### Results for crystals that contain gallium: minimum direct gaps

The table lists the minimum direct gaps of 13 crystals that contain gallium, calculated with HSE06@PBE in GPAW. All calculations start from structures previously relaxed with LDA. Unlike the other columns, the mean atomic mass does not come from the calculations but from the formula.

| crystal | structure | mean atomic mass (u) | minimum direct gap (eV) |
|---|---|---|---|
| Al2GaInSe6 | Cm | 71 | 2.197 |
| Ga3AlN4 | P3m1 | 37 | 3.841 |
| Ga3AlN4 | P-43m | 37 | 3.844 |
| Ga2S3 | Imm2 | 47 | 2.820 |
| GaBSbAs | R3m | 69 | 1.579 |
| Al2GaN3 | P6_3mc | 28 | 4.747 |
| Ga2Se3 | Cc | 75 | 1.976 |
| GaInO3 | R-3 | 47 | 3.715 |
| Ga2S3 | Cc | 47 | 3.065 |
| Ga5As4P | I-4 | 68 | 1.772 |
| Ga2O3 | Cc | 37 | 4.478 |
| GaInO3 | R3c | 47 | 3.608 |
| GaAlN2 | Pmc2_1 | 31 | 4.562 |

The minimum direct gap ranges from 1.579 eV for GaBSbAs to 4.747 eV for Al2GaN3. Crystals with a higher mean atomic mass tend to have a smaller minimum direct gap. The trend does not hold for Al2GaInSe6 compared with Ga5As4P. With a mean atomic mass of 71 u against 68 u, Al2GaInSe6 still has the larger minimum direct gap, 2.197 eV against 1.772 eV. Ga2Se3 and GaBSbAs also depart from the trend. The mean atomic mass of Ga2Se3 is higher, 75 u compared with 69 u, but its minimum direct gap of 1.976 eV is larger than the 1.579 eV of GaBSbAs. In the series Ga2O3 4.478 eV, Ga2S3 (Cc) 3.065 eV, Ga2Se3 1.976 eV, one element moves down its group, and the minimum direct gap falls at each step.